**Computed density, estimated Vickers hardness, longitudinal speed of sound and Poisson's ratio for crystals that contain aluminium**

This section records the density, estimated Vickers hardness, longitudinal speed of sound and Poisson's ratio calculated for 10 crystals that contain aluminium. All values came from PET-OMat-S calculations carried out in UPET 0.3.1.

| crystal | structure | density (g/cm³) | estimated Vickers hardness (GPa) | longitudinal speed of sound (km/s) | Poisson's ratio |
|---|---|---|---|---|---|
| Al3PN2 | Cmc2_1 | 2.927 | 14.0 | 9.5 | 0.2317 |
| Al3Ga3AsP5 | P1 | 3.377 | 7.1 | 6.4 | 0.2434 |
| Al4SbAsP2 | I-4 | 3.229 | 5.8 | 6.1 | 0.2630 |
| Al4Ga4As3P5 | Cm | 3.638 | 6.7 | 6.0 | 0.2457 |
| Al2InAs2P | I-4m2 | 3.970 | 5.3 | 5.3 | 0.2700 |
| Al4GaSb2As3 | R3m | 4.111 | 4.9 | 4.9 | 0.2590 |
| Al2In3As3P2 | R3m | 4.402 | 4.7 | 4.8 | 0.2732 |
| AlGaSbAs | Pmm2 | 4.540 | 5.0 | 4.6 | 0.2438 |
| AlGa5Sb3P3 | R3 | 4.541 | 4.5 | 4.6 | 0.2745 |
| AlIn2SbP2 | Imm2 | 4.435 | 4.3 | 4.6 | 0.2769 |

The longitudinal speed of sound and the density generally moved in opposite directions: a higher longitudinal speed of sound mostly went with a lower density. Compared with Al4SbAsP2, Al3Ga3AsP5 had a higher longitudinal speed of sound, 6.4 km/s against 6.1 km/s, and yet a higher density, 3.377 g/cm³ against 3.229 g/cm³, contrary to the tendency.

These calculations did not show whether all of the crystals could actually be made, and some of them existed only on paper.